## Crystals that contain tellurium: mean nearest-neighbour distance and density

Each row holds one of 15 crystals that contain tellurium, with its mean nearest-neighbour distance and density as calculated by PET-OMat-S in UPET 0.3.1.

| crystal | mean nearest-neighbour distance (Å) | density (g/cm³) |
|---|---|---|
| MgHgPb3Te5 (R3m) | 3.134 | 7.6 |
| CdTe (rock salt) | 3.068 | 6.9 |
| Zn2HgTe3 (P1) | 2.695 | 6.9 |
| CdTe (NiAs type) | 3.082 | 6.8 |
| LaTe (rock salt) | 3.242 | 6.5 |
| GaInTeSe (P2/m) | 2.893 | 6.1 |
| Ag2GeTe3 (Cmc2_1) | 2.689 | 5.8 |
| Cd2TeSe (P6_3mc) | 2.734 | 5.4 |
| BeCd2Te2Se (I-4m2) | 2.600 | 5.4 |
| Na2Bi2TeS3 (Cm) | 2.871 | 5.3 |
| Zn2Cd3TeSe4 (Cm) | 2.585 | 5.3 |
| Cd4Te2SeS (I-42m) | 2.682 | 5.3 |
| Ga2SnTe (I-42d) | 2.702 | 5.1 |
| ZnAlSbTe (R3m) | 2.666 | 4.7 |
| LiScTeS (Pmm2) | 2.516 | 3.9 |

LaTe has the largest mean nearest-neighbour distance in the table, at 3.242 Å, and LiScTeS has the smallest, at 2.516 Å. The density and the mean nearest-neighbour distance tend to rise together: a higher density usually comes with a larger mean nearest-neighbour distance. BeCd2Te2Se and Ga2SnTe run against this tendency: BeCd2Te2Se has the higher density (5.4 g/cm³ against 5.1 g/cm³), yet its mean nearest-neighbour distance is smaller (2.600 Å against 2.702 Å). A further exception involves Ag2GeTe3 and Na2Bi2TeS3. Ag2GeTe3 has the higher density (5.8 g/cm³ against 5.3 g/cm³), but its mean nearest-neighbour distance is smaller (2.689 Å against 2.871 Å).